I ran PBE calculations in GPAW 26.7.0 on 9 crystals of space group P321 to get their minimum direct gaps. The table gives the results. The mean atomic mass is not a result of the calculations. It follows directly from the formula.

| crystal | minimum direct gap (eV) | mean atomic mass (u) |
|---|---|---|
| Zn3WPb3Sb2O14 | 2.5 | 64 |
| ZrSiO4 | 4.7 | 31 |
| Mg3WPb3Sb2O14 | 2.6 | 59 |
| Cs3Sb2Cl9 | 2.5 | 69 |
| Cd3WPb3Sb2O14 | 2.5 | 70 |
| Hg3WPb3Sb2O14 | 1.8 | 82 |
| TiSiO4 | 3.6 | 23 |
| SiGeO4 | 3.5 | 27 |
| SnSiO4 | 2.2 | 35 |

Where the minimum direct gap is larger, the mean atomic mass tends to be lower, with some exceptions. Compare Zn3WPb3Sb2O14 with SnSiO4: the first has the larger minimum direct gap (2.5 eV against 2.2 eV) and still the higher mean atomic mass (64 u against 35 u). Averaged over the 4 crystals that contain silicon, the minimum direct gap is 3.5 eV. For the rest it is 2.4 eV. The minimum direct gap ranges from 1.8 eV for Hg3WPb3Sb2O14 to 4.7 eV for ZrSiO4.